# Computed ionisation energy, electron affinity and band gap of films that contain sulfur

Each row is one of 11 films that contain sulfur. The columns hold ionisation energy, electron affinity and band gap. The values come from HSEsol calculations run in VASP. The structures used here come from an earlier relaxation with r2SCAN.

```
crystal           crystal structure    film  ionisation energy (eV)  electron affinity (eV)  band gap (eV)
MgZn4S5(11-20)                  R3m   3.9 Å                     7.0                    2.84           4.15
MgCdS2(11-20)                   R3m   6.1 Å                     6.8                    3.39           3.38
Cd2HgTeS2(11-20)               P3m1   4.3 Å                     6.2                    3.66           2.57
BaAg2SnS4(010)                 I222  10.7 Å                     6.1                    3.89           2.20
Cd5TeSe2S2(100)               I-4m2   4.3 Å                     5.9                    3.58           2.36
Cu2GeS3(010)                     Cc  16.7 Å                     5.8                    4.36           1.48
Zn5TeSeS3(010)                 Imm2   7.9 Å                     5.8                    3.35           2.41
YbS(001)                  rock salt  11.3 Å                     5.7                    2.80           2.88
InCdSbS(11-20)                  R3m  11.0 Å                     5.3                    3.90           1.41
Pb2TeS(11-20)                  R-3m   8.9 Å                     5.1                    3.44           1.68
K2S(111)               antifluorite  12.9 Å                     3.9                    1.01           2.91
```

Where the band gap is larger, the electron affinity is usually smaller. MgZn4S5(11-20) and K2S(111) run against this tendency. The band gap of MgZn4S5(11-20) is larger, at 4.15 eV against 2.91 eV. Yet its electron affinity is larger, at 2.84 eV against 1.01 eV.

YbS(001) and K2S(111) are close in band gap (2.88 eV and 2.91 eV). They are far apart in electron affinity (2.80 eV and 1.01 eV). The band gap ranges from 1.41 eV for InCdSbS(11-20) to 4.15 eV for MgZn4S5(11-20).